The following table gives calculated band gaps for 10 crystals of space group Pc that contain nitrogen. The calculations used PBEsol and were carried out with Quantum ESPRESSO 7.5. The mean atomic mass is not a calculated result. It follows directly from the chemical formula.

| crystal | band gap (eV) | mean atomic mass (u) |
|---|---|---|
| ZrHf2BCN | 0.0 | 81 |
| AlGaIn4N6 | 0.2 | 53 |
| AlIn3N4 | 0.4 | 53 |
| TaNbN2 | 0.5 | 75 |
| Zn2GeSnN4 | 0.8 | 47 |
| ScIn3N4 | 0.9 | 56 |
| ZrWN2O2 | 0.9 | 56 |
| AlGaIn2N4 | 0.9 | 48 |
| Zn2SiSnN4 | 1.3 | 42 |
| Mg2SiSnN4 | 2.3 | 31 |

The band gap and the mean atomic mass broadly move in opposite directions: where the band gap is larger, the mean atomic mass is usually lower. TaNbN2 and AlGaIn4N6 run against the tendency: with a band gap of 0.5 eV against 0.2 eV, TaNbN2 has the larger band gap, whereas its mean atomic mass, 75 u against 53 u, is higher. Another exception is found for ScIn3N4 and AlIn3N4. Of the two, ScIn3N4 has the larger band gap, at 0.9 eV against 0.4 eV, while its mean atomic mass (56 u) is higher than that of AlIn3N4 (53 u). Of the crystals listed, Mg2SiSnN4 has the largest band gap (2.3 eV) and ZrHf2BCN the smallest (0.0 eV).

These calculations do not indicate which of the crystals can actually be made. Some of the entries exist only on paper.